### Ionisation energy, minimum direct gap and electron affinity of single layers

For 16 single layers we calculated ionisation energy, minimum direct gap and electron affinity with PBE0@PBE, using GPAW, and collected the results in the table. Before these calculations, the structures were relaxed with r2SCAN+D3(BJ).

```
crystal	ionisation energy (eV)	minimum direct gap (eV)	electron affinity (eV)
ZnCdBr2Cl2	8.4	5.624	2.9
La2GeBr2	5.2	1.510	3.8
GaSe	6.6	3.701	3.0
AuBr	6.2	3.669	2.6
CdCl2	9.3	5.879	3.5
AlSe	5.9	4.029	2.9
AlCl3	9.3	7.881	1.4
In2Te5	5.7	2.604	3.3
InS	7.2	3.428	3.9
Ga5InTe6	6.0	3.070	3.2
SbBr3	7.8	4.702	3.2
InSe	6.1	3.346	3.1
CdI2	7.3	4.341	3.2
Hf2SeS3	6.9	2.594	4.4
GeP	6.4	3.270	3.3
AlHO2	7.3	6.537	0.7
```

In most pairs, the crystal with the larger minimum direct gap also has the higher ionisation energy. Compare AlSe with Hf2SeS3. With 4.029 eV, AlSe has a larger minimum direct gap than Hf2SeS3 (2.594 eV), and still its ionisation energy of 5.9 eV is lower than that of Hf2SeS3, which is 6.9 eV. For the 3 crystals that contain chlorine, the mean ionisation energy is 9.0 eV. For all other crystals it is 6.5 eV.